The table lists 15 crystals with the rock-salt structure. For each crystal it gives the Poisson's ratio, longitudinal speed of sound, mean nearest-neighbour distance and band gap. All values were calculated with LDA in Quantum ESPRESSO.

```
crystal  Poisson's ratio  longitudinal speed of sound (km/s)  mean nearest-neighbour distance (Å)  band gap (eV)
CuBr               0.390                                 3.9                               2.5921            0.0
CaTe               0.241                                 4.2                               3.1042            1.2
LaSe               0.310                                 4.4                               2.9889            0.0
BaO                0.296                                 4.7                               2.7293            1.8
CaSe               0.230                                 5.2                               2.8954            1.7
LaP                0.257                                 5.2                               2.9693            0.0
CdO                0.358                                 5.2                               2.3245            0.0
MgSe               0.222                                 5.5                               2.6963            1.7
YS                 0.295                                 6.0                               2.7076            0.0
SrO                0.246                                 6.0                               2.5328            3.1
TiAs               0.273                                 6.1                               2.5407            0.0
CaS                0.226                                 6.8                               2.7814            2.0
CaO                0.225                                 8.3                               2.3548            3.5
CrN                0.341                                 8.6                               1.9979            0.0
LiH                0.070                                11.0                               1.9551            2.5
```

Crystals with a larger band gap mostly have a lower Poisson's ratio. This is a tendency, not a strict rule. An exception: SrO has a band gap of 3.1 eV, above the 1.7 eV of MgSe. Its Poisson's ratio, 0.246, is higher than the 0.222 of MgSe. Of all crystals here, CuBr has the highest Poisson's ratio. Its value is 0.390. The lowest Poisson's ratio is that of LiH, at 0.070. Only one element differs along CaO 0.225, CaS 0.226, CaSe 0.230, CaTe 0.241. It moves down the periodic table within its group. The Poisson's ratio goes up each time.